The table below lists the electron affinity and minimum direct gap of 9 single layers, all calculated with LDA in VASP. The crystal structures used here had been relaxed beforehand with PBEsol.

```
crystal    electron affinity (eV)  minimum direct gap (eV)
GaTe                          3.8                      1.4
RhSbS4                        5.7                      0.5
BiAsTe2Se                     4.8                      0.8
BiSbTe3                       4.6                      1.0
TaRhS4                        5.7                      0.3
NbReS4                        4.6                      1.5
CdBiSbTe4                     4.6                      0.8
BiSbTe2Se                     4.7                      0.9
SnPHSe3                       4.1                      1.5
```

There is a general tendency for the electron affinity to be smaller in crystals whose minimum direct gap is larger. This is not without exceptions. NbReS4, whose minimum direct gap of 1.5 eV is larger than that of GaTe (1.4 eV), has an electron affinity of 4.6 eV, which is larger than the 3.8 eV of GaTe. Taken separately, the 3 crystals that contain sulfur average 5.3 eV in electron affinity, and the rest average 4.4 eV.